## Calculated density, formation energy and volume per atom, crystals of two elements

7 crystals of two elements, each with its density, formation energy and volume per atom. The numbers come from my LDA calculations in CP2K 2026.2. With LDA, calculated volumes usually fall slightly short of measured ones, which makes densities slightly too high.

| crystal | structure | density (g/cm³) | formation energy (eV/atom) | volume per atom (Å³) |
|---|---|---|---|---|
| LaP | rock salt | 5.35 | -1.568 | 26.36 |
| Ge3N4 | Fd-3m | 6.75 | -0.400 | 9.62 |
| Ge7Sn | P-43m | 5.61 | 0.033 | 23.19 |
| Si9Sn | I-4 | 2.99 | 0.038 | 20.64 |
| CaSi2 | R-3m | 2.56 | -0.429 | 20.81 |
| Na3Sb | P6_3/mmc | 2.86 | -0.448 | 27.72 |
| TiO2 | P6_3/mmc | 1.87 | -3.167 | 23.59 |

The volume per atom and the formation energy tend to move in opposite directions here. Na3Sb and TiO2 go against this. Na3Sb has the larger volume per atom (27.72 Å³ against 23.59 Å³), yet its formation energy is higher: -0.448 eV/atom against -3.167 eV/atom.

The volume per atom is largest for Na3Sb, with 27.72 Å³, and smallest for Ge3N4, with 9.62 Å³. Ge7Sn and TiO2 have nearly the same volume per atom, 23.19 Å³ and 23.59 Å³, but clearly different formation energies: 0.033 eV/atom and -3.167 eV/atom.